Density of states near the Fermi level and substitution energy of point defects in crystals that contain rhodium

Listed here are 9 point defects in crystals that contain rhodium with their density of states near the Fermi level and substitution energy, calculated with PBEsol in GPAW 26.7.0.

<table>
<tr><th>crystal</th><th>crystal structure</th><th>defect</th><th>DOS within 0.4 eV of the Fermi level (states/eV per atom)</th><th>substitution energy (eV)</th></tr>
<tr><td>Li4RhH4</td><td>I4/m</td><td>Ni-doped, cell of 36 atoms</td><td>0.1</td><td>0.972</td></tr>
<tr><td>ScRh3B</td><td>Pm-3m</td><td>C-doped, cell of 35 atoms</td><td>0.5</td><td>0.954</td></tr>
<tr><td>RhIr3O8</td><td>Cmmm</td><td>Bi-doped, cell of 24 atoms</td><td>0.5</td><td>0.719</td></tr>
<tr><td>Rh3Pb2S2</td><td>R-3m</td><td>Cl-doped, cell of 28 atoms</td><td>0.5</td><td>0.504</td></tr>
<tr><td>Hf3Rh3Si2Ge</td><td>P-6</td><td>As-doped, cell of 27 atoms</td><td>0.6</td><td>0.568</td></tr>
<tr><td>Rh2Bi</td><td>antifluorite</td><td>Al-doped, cell of 24 atoms</td><td>0.7</td><td>-0.942</td></tr>
<tr><td>Rh2IrSn</td><td>I4/mmm</td><td>Ag-doped, cell of 32 atoms</td><td>0.9</td><td>-0.528</td></tr>
<tr><td>AlRh3</td><td>P6_3/mmc</td><td>Ga-doped, cell of 24 atoms</td><td>1.0</td><td>0.599</td></tr>
<tr><td>Rh</td><td>fcc</td><td>Ag-doped, cell of 27 atoms</td><td>1.4</td><td>1.168</td></tr>
</table>

Across the table, the substitution energy does not predict the density of states near the Fermi level in any clear way. The substitution energy ranges from -0.942 eV for Al-doped Rh2Bi to 1.168 eV for Ag-doped Rh.

Each defect is neutral, and its energy is for atoms exchanged with the pure elements.